Here we look at 9 crystals that contain indium. For each one the table gives mean nearest-neighbour distance and formation energy, calculated with SevenNet-l3i5 using SevenNet.

| crystal | structure | mean nearest-neighbour distance (Å) | formation energy (eV/atom) |
|---|---|---|---|
| Mn6AlIn | Pm-3 | 2.2884 | 0.0629 |
| LuInO3 | R-3c | 2.0858 | -2.4814 |
| Zn4AlInO7 | P6_3/mmc | 1.9816 | -1.7632 |
| Lu2GaInO6 | R3 | 2.0863 | -2.6347 |
| YScInN3 | I4mm | 2.2826 | -1.0888 |
| In4Ni | I4/mmm | 2.8965 | -0.0287 |
| In2SbAs | P-4m2 | 2.7619 | -0.1643 |
| In3Sb2As | Cm | 2.7644 | -0.1490 |
| GaInCu2O4 | P-3m1 | 1.9193 | -1.1964 |

For the formation energy, the two ends of the range are Mn6AlIn and Lu2GaInO6. Mn6AlIn sits at the top with 0.0629 eV/atom, and Lu2GaInO6 sits at the bottom with -2.6347 eV/atom. On the whole, a larger mean nearest-neighbour distance goes with a higher formation energy in this table. A few crystals may not follow this. Lu2GaInO6 and GaInCu2O4 go against this tendency. Lu2GaInO6 has the larger mean nearest-neighbour distance of the two (2.0863 Å and 1.9193 Å), but its formation energy of -2.6347 eV/atom is lower than that of GaInCu2O4, which is -1.1964 eV/atom.